For 7 crystals of space group P2/c that contain oxygen, the lattice parameter c and volume per atom were calculated with PET-OMAD-S in UPET 0.3.1 and are given in the table.

| crystal | c (Å) | volume per atom (Å³) |
|---|---|---|
| NbAlO4 | 4.87 | 10.035 |
| GeSnO4 | 5.01 | 10.519 |
| NbGaO4 | 4.95 | 10.606 |
| MgWO4 | 4.93 | 10.964 |
| ScTaO4 | 5.10 | 11.550 |
| NbInO4 | 5.15 | 12.071 |
| TaInO4 | 5.16 | 12.087 |

In general, the volume per atom is larger where the lattice parameter c is larger. An exception appears when GeSnO4 is compared with MgWO4. With a lattice parameter c of 5.01 Å against 4.93 Å, GeSnO4 has the larger lattice parameter c, while its volume per atom (10.519 Å³) is smaller than that of MgWO4 (10.964 Å³). In the series NbAlO4 4.87 Å, NbGaO4 4.95 Å, NbInO4 5.15 Å, the lattice parameter c rises at each step down the group. TaInO4 has the largest lattice parameter c in the set, 5.16 Å, while NbAlO4 has the smallest lattice parameter c, 4.87 Å.